A comparison of volume per atom and density for elemental crystals

In the following table I have gathered the volume per atom and density of 10 elemental crystals, which were obtained from PBE+D3(BJ) calculations carried out in VASP.

| crystal | structure | volume per atom (Å³) | density (g/cm³) |
|---|---|---|---|
| Cr | Cmcm | 11.48 | 7.52 |
| Si | fcc | 13.64 | 3.42 |
| Tc | fcc | 14.13 | 11.40 |
| Al | Immm | 15.79 | 2.84 |
| Ga | hcp | 18.08 | 6.40 |
| Cd | P6_3/mmc | 21.40 | 8.72 |
| Tl | fcc | 29.37 | 11.55 |
| Te | Cmmm | 30.24 | 7.01 |
| Pb | fcc | 30.48 | 11.29 |
| Cs | I4_1/amd | 125.17 | 1.76 |

In this table, the volume per atom and the density do not seem to be related in any clear way. The density of a crystal is its mean atomic mass divided by its volume per atom. With the mass in u and the volume in Å³, multiplying the result by 1.6605 gives the density in g/cm³.

The two ends of the range of density are Tl, with the highest density of 11.55 g/cm³, and Cs, with the lowest density of 1.76 g/cm³. The crystals Te and Pb show that a similar volume per atom does not mean a similar density, since their volume per atom values are 30.24 Å³ and 30.48 Å³ but their density values are 7.01 g/cm³ and 11.29 g/cm³.